Calculated values of mean nearest-neighbour distance and density are given below for 14 crystals that contain nitrogen. All were obtained with PET-MAD-S 1.6 using UPET 0.3.1.

| crystal | mean nearest-neighbour distance (Å) | density (g/cm³) |
|---|---|---|
| Ti4Al2CN (P-3m1) | 2.278 | 4.17 |
| TiMo3N4 (P-6m2) | 2.137 | 8.19 |
| Sc5InN6 (Cm) | 2.141 | 4.33 |
| NbMo3C2N2 (P3m1) | 2.168 | 8.57 |
| In4As2PN (R3m) | 2.437 | 5.60 |
| GaAl3N4 (P-43m) | 1.900 | 4.02 |
| In2SbN (Pmn2_1) | 2.344 | 6.57 |
| NbMoN2 (Imm2) | 2.194 | 8.63 |
| ZrHfTi2N4 (R-3m) | 2.183 | 8.15 |
| Ga3In2AsN4 (P1) | 2.052 | 6.38 |
| Y3Sc4GaN8 (Pmmm) | 2.264 | 5.23 |
| Zn2SiSnN4 (I-4) | 1.869 | 5.88 |
| TiW2CN2 (P-6m2) | 2.161 | 12.47 |
| Hf2Mo3SiCN3 (Imm2) | 2.160 | 9.36 |

- The density ranges from 4.02 g/cm³ for GaAl3N4 to 12.47 g/cm³ for TiW2CN2.
- The density and the mean nearest-neighbour distance do not appear to be related in any clear way here.
- The 4 crystals that contain molybdenum have a mean density of 8.69 g/cm³, the others one of 6.28 g/cm³.